This file covers 11 crystals of space group P-1 that contain oxygen. Their net spin moments per atom are results of calculations with r2SCAN in VASP 6.6.1, not measured values. Before the present calculations, each structure was relaxed with PBE+U. Unlike the other columns, the mean atomic mass is obtained from the formula alone.

\begin{tabular}{lrr}
\hline
crystal & net moment per atom (μB) & mean atomic mass (u) \\
\hline
Rb6NiGe2O8 & 0.00 & 49.69 \\
Li3NiB3O7 & 0.14 & 16.00 \\
Li4Ti3Cr2O12 & 0.19 & 22.25 \\
Cs4FeO3 & 0.50 & 79.44 \\
Cs2V2Al2O9 & 0.00 & 37.71 \\
Li3CoB3O7 & 0.00 & 16.01 \\
NiBiO3 & 0.00 & 63.13 \\
VTlS2O8 & 0.17 & 37.29 \\
KMnSe2O8 & 0.33 & 31.66 \\
LiFeMo2O8 & 0.00 & 31.89 \\
V2NiO6 & 0.22 & 28.51 \\
\hline
\end{tabular}

Within the present data, the mean atomic mass gives little indication of the net spin moment per atom. KMnSe2O8 and LiFeMo2O8 differ little in the mean atomic mass, at 31.66 u and 31.89 u, but their net spin moment per atom, 0.33 μB and 0.00 μB, is distinctly different.